Listed below are the calculated density of states near the Fermi level and defect formation energy of 6 point defects in crystals that contain selenium. The calculations were done with r2SCAN+rVV10 in VASP 6.6.1.

| crystal | crystal structure | defect | DOS within 0.4 eV of the Fermi level (states/eV per atom) | defect formation energy (eV) |
|---|---|---|---|---|
| TaMoSe4 | Cm | Se vacancy (site 1 of 4), cell of 35 atoms | 0.41 | 2.9 |
| ZrMoTe2Se2 | Pm | Mo vacancy, cell of 23 atoms | 0.58 | 3.3 |
| PdSe2 | Pa-3 | Se interstitial, cell of 25 atoms | 0.50 | 3.4 |
| NbWSe4 | P-6m2 | W vacancy, cell of 23 atoms | 0.67 | 4.8 |
| TaWSe2S2 | P3m1 | W-on-Se antisite (next to 3 W), cell of 24 atoms | 0.46 | 5.5 |
| ZrTiSe2S2 | P-3m1 | Zr vacancy, cell of 23 atoms | 0.44 | 7.8 |

Of all entries, the Zr vacancy in ZrTiSe2S2 shows the highest defect formation energy, at 7.8 eV, while the Se vacancy in TaMoSe4 shows the lowest defect formation energy, at 2.9 eV. For these crystals, the density of states near the Fermi level and the defect formation energy appear to vary independently of each other.

We consider neutral defects only, and their energies are for atoms exchanged with the pure elements.